**The ionisation energy, electron affinity and minimum direct gap of sheets that contain molybdenum**

The table below gives the ionisation energy, electron affinity and minimum direct gap of 6 sheets that contain molybdenum, calculated with HSE06@PBE in GPAW 26.7.0. Before these calculations, the crystal structures were relaxed with rVV10.

| crystal | form | ionisation energy (eV) | electron affinity (eV) | minimum direct gap (eV) |
|---|---|---|---|---|
| WMoTe4 | 2 layers | 4.827 | 3.41 | 1.4 |
| MoTe2 | 3 layers | 4.852 | 3.63 | 1.5 |
| MoSe2 | 4 layers | 5.158 | 3.77 | 1.9 |
| WMoSe4 | single layer | 5.332 | 3.43 | 1.9 |
| MoS2 | 2 layers | 5.689 | 3.89 | 2.2 |
| W2MoS6 | single layer | 5.993 | 3.70 | 2.3 |

The highest ionisation energy in the table belongs to W2MoS6, at 5.993 eV, and the lowest to WMoTe4, at 4.827 eV. On the whole, a larger minimum direct gap goes with a higher ionisation energy.